For 8 crystals of space group P-4m2 that contain sulfur we now have maximum zone-centre phonon frequency without LO shift and volume per atom, calculated at the r2SCAN level in VASP. They are all in the table.

| crystal | max. phonon at Γ, no LO shift (cm⁻¹) | volume per atom (Å³) |
|---|---|---|
| Cd2TeS | 231.1 | 30.13 |
| Hg4TeS3 | 251.2 | 28.36 |
| Hg2SeS | 223.7 | 27.89 |
| Cd4TeS3 | 274.0 | 27.67 |
| Cd2SeS | 249.8 | 27.18 |
| CdHgS2 | 278.7 | 25.82 |
| Mg2SeS | 333.4 | 24.32 |
| MgHgS2 | 349.0 | 24.25 |

Of all crystals in the table, Cd2TeS has the largest volume per atom (30.13 Å³) and MgHgS2 the smallest volume per atom (24.25 Å³). On the whole, crystals with a higher maximum zone-centre phonon frequency without LO shift have a smaller volume per atom, though not every pair follows this. Compare Cd2TeS with Hg2SeS: maximum zone-centre phonon frequency without LO shift is 231.1 cm⁻¹ and 223.7 cm⁻¹, volume per atom is 30.13 Å³ and 27.89 Å³. So Cd2TeS has the higher maximum zone-centre phonon frequency without LO shift but the larger volume per atom. Mean volume per atom: 28.72 Å³ for the 3 crystals that contain tellurium, 25.89 Å³ for all others.